## Surface energy and mean nearest-neighbour distance in films with (010) faces that contain oxygen, calculated values

Calculated data: surface energy and mean nearest-neighbour distance of 18 films with (010) faces that contain oxygen. Method: PET-MAD-S 1.6. Program: UPET.

| crystal | crystal structure | film | surface energy (J/m²) | mean nearest-neighbour distance (Å) |
|---|---|---|---|---|
| IrWO4(010) | Cmmm | 6.8 Å | 1.24 | 1.958 |
| TiO2(010) | Pnma | 7.4 Å | 0.61 | 1.802 |
| LuTaO4(010) | Pc | 15.1 Å | 1.05 | 1.967 |
| Sn3PbO8(010) | Cmmm | 6.9 Å | 0.97 | 2.026 |
| V2O5(010) | Pmmn | 5.8 Å | 0.73 | 1.688 |
| RhWS2O2(010) | Cmmm | 12.0 Å | 1.11 | 2.116 |
| ScIn2Cu3O6(010) | C2/m | 14.8 Å | 1.06 | 1.898 |
| TiNbO4(010) | Cmmm | 6.7 Å | 0.63 | 1.910 |
| SiGeO4(010) | Cmmm | 12.3 Å | 1.20 | 1.790 |
| NbVO5(010) | Cm | 3.7 Å | 0.57 | 1.737 |
| HfO2(010) | P2_1/c | 7.7 Å | 2.81 | 2.009 |
| Y2O3(010) | Pbcn | 5.8 Å | 1.64 | 2.172 |
| SnO2(010) | Pbcn | 5.8 Å | 1.57 | 1.990 |
| ZrTiO4(010) | P2_12_12 | 7.7 Å | 1.43 | 1.919 |
| KClO3(010) | P2_1/m | 11.2 Å | 0.23 | 1.733 |
| GeSnO4(010) | P2_1/c | 4.7 Å | 1.21 | 1.860 |
| IrMoO5(010) | Amm2 | 9.8 Å | 0.85 | 1.864 |
| MgZnO2(010) | Cm | 8.3 Å | 1.37 | 1.918 |

A larger mean nearest-neighbour distance mostly goes with a higher surface energy in this table. An example that breaks the trend is Sn3PbO8(010), whose mean nearest-neighbour distance of 2.026 Å is larger than the 1.918 Å of MgZnO2(010), but whose surface energy of 0.97 J/m² is lower than the 1.37 J/m² of MgZnO2(010). For surface energy, the top value is 2.81 J/m², for HfO2(010). The bottom value is 0.23 J/m², for KClO3(010). Similar mean nearest-neighbour distance does not mean similar surface energy here. Sn3PbO8(010) and HfO2(010) have 2.026 Å and 2.009 Å, but 0.97 J/m² and 2.81 J/m².